### Crystals that contain aluminium: calculated maximum zone-centre phonon frequency without LO shift and isotopically pure lattice thermal conductivity at 300 K

We calculated the maximum zone-centre phonon frequency without LO shift and isotopically pure lattice thermal conductivity at 300 K of 8 crystals that contain aluminium with PET-OMAD-S in UPET 0.3.1. The table gives the values.

```
crystal             max. phonon at Γ, no LO shift (cm⁻¹)  lattice thermal conductivity at 300 K, single isotopes (W/(m K))
ScAlN2 (P3m1)                                     665.83                                                              72.8
InAlSb2 (P3m1)                                    295.57                                                              10.7
AlGa2N3 (I-4m2)                                   724.38                                                             112.5
AlGa3InAs5 (R3m)                                  357.68                                                              14.9
AlIn4N5 (R3m)                                     736.98                                                              48.1
Al5Sb4As (R3m)                                    346.24                                                              25.6
Al3As2P (I-4m2)                                   419.20                                                              41.0
Al2InSbAs2 (I-4m2)                                343.95                                                              18.4
```

The isotopically pure lattice thermal conductivity at 300 K and the maximum zone-centre phonon frequency without LO shift mostly rose together: crystals with a higher isotopically pure lattice thermal conductivity at 300 K generally showed a higher maximum zone-centre phonon frequency without LO shift. ScAlN2 did not follow this tendency. Its isotopically pure lattice thermal conductivity at 300 K was higher than that of AlIn4N5 (72.8 W/(m K) against 48.1 W/(m K)), yet its maximum zone-centre phonon frequency without LO shift was lower, at 665.83 cm⁻¹ against 736.98 cm⁻¹. Splitting the table gave a mean isotopically pure lattice thermal conductivity at 300 K of 77.8 W/(m K) for the 3 crystals that contain nitrogen and of 22.1 W/(m K) for the rest. The isotopically pure lattice thermal conductivity at 300 K ranged from 10.7 W/(m K) for InAlSb2 to 112.5 W/(m K) for AlGa2N3, so these two crystals had the lowest and the highest isotopically pure lattice thermal conductivity at 300 K in the set.